## On the formation energy, mean nearest-neighbour distance and band gap of crystals that contain selenium

We calculated the formation energy, mean nearest-neighbour distance and band gap of 12 crystals that contain selenium with r2SCAN+SOC in the unnamed plane-wave code. The table reports the results. The mean atomic mass is not a result of the calculations. It follows directly from the formula.

| crystal | structure | mean atomic mass (u) | formation energy (eV/atom) | mean nearest-neighbour distance (Å) | band gap (eV) |
|---|---|---|---|---|---|
| Cd3SeS2 | Imm2 | 80.1 | -0.80 | 2.5611 | 1.26 |
| ZnCdSe2 | Cm | 83.9 | -0.78 | 2.5068 | 1.25 |
| CaZrSeC | P3m1 | 55.6 | -0.66 | 2.2622 | 1.22 |
| ZrCdSeC | P3m1 | 73.7 | -0.09 | 2.2233 | 1.03 |
| ZnAu2SiSe2S2 | C2 | 88.7 | -0.35 | 2.2885 | 0.91 |
| MgCdHgSe3 | P3m1 | 95.7 | -0.83 | 2.6188 | 0.57 |
| ZnCdHgSe3 | P3m1 | 102.5 | -0.60 | 2.5557 | 0.31 |
| In2CuAsSe2 | I-4m2 | 87.7 | -0.49 | 2.5293 | 0.00 |
| AlWSe4 | Cmmm | 87.8 | -0.37 | 2.4824 | 0.00 |
| ZnAlSeN | R3m | 46.3 | -0.71 | 2.0867 | 0.00 |
| In2AgBiSe2 | I-4m2 | 117.4 | -0.32 | 2.7033 | 0.00 |
| TlCuSe2 | I-42d | 106.5 | -0.30 | 2.4842 | 0.00 |

The mean nearest-neighbour distance is largest for In2AgBiSe2 (2.7033 Å). It is smallest for ZnAlSeN (2.0867 Å). As a rule, a larger mean nearest-neighbour distance goes with a higher mean atomic mass, though the rule need not hold for every pair. The tendency does not hold for Cd3SeS2 and ZnAu2SiSe2S2. Although the mean nearest-neighbour distance is larger for Cd3SeS2, at 2.5611 Å compared with 2.2885 Å, its mean atomic mass of 80.1 u is lower than the 88.7 u of ZnAu2SiSe2S2. The tendency also fails for ZnCdSe2 and AlWSe4. The mean nearest-neighbour distance is larger for ZnCdSe2 (2.5068 Å) than for AlWSe4 (2.4824 Å). The mean atomic mass, by contrast, is lower for ZnCdSe2 (83.9 u) than for AlWSe4 (87.8 u).